## Crystals of space group Cm and their volume per atom, density and formation energy

We ran MACE-MPA-0 calculations in MACE on 9 crystals of space group Cm, and what you see in the table are the resulting volume per atom, density and formation energy. Unlike the other values, the mean atomic mass doesn't come from a calculation. The formula fixes it.

| crystal | volume per atom (Å³) | mean atomic mass (u) | density (g/cm³) | formation energy (eV/atom) |
|---|---|---|---|---|
| Cr7MoN8 | 8.5 | 35.7 | 7.00 | -0.4595 |
| Zn3BeTe4 | 28.0 | 89.4 | 5.30 | -0.4583 |
| Zn4Se3O | 20.3 | 64.3 | 5.26 | -0.8210 |
| GaIn3Sb3P | 32.0 | 101.3 | 5.25 | -0.1161 |
| Ga2In4Sb3P3 | 28.8 | 88.1 | 5.08 | -0.1755 |
| Si5Ge6Pb | 23.0 | 65.3 | 4.71 | 0.1029 |
| Al2InSb3 | 31.8 | 89.0 | 4.65 | -0.1485 |
| B4PN3 | 7.5 | 14.5 | 3.22 | -0.5264 |
| Si6GeC | 17.9 | 31.6 | 2.94 | 0.1859 |

So volume per atom and mean atomic mass tend to rise together, and a larger volume per atom generally means a higher mean atomic mass. Against the trend, Ga2In4Sb3P3 has a larger volume per atom than Zn3BeTe4, 28.8 Å³ against 28.0 Å³, and a mean atomic mass that is lower, 88.1 u against 89.4 u.

Among these crystals, GaIn3Sb3P has the largest volume per atom, 32.0 Å³, while B4PN3 has the smallest, 7.5 Å³. For the volume per atom, the 3 crystals that contain indium give a mean of 30.9 Å³, and all the others a mean of 17.5 Å³.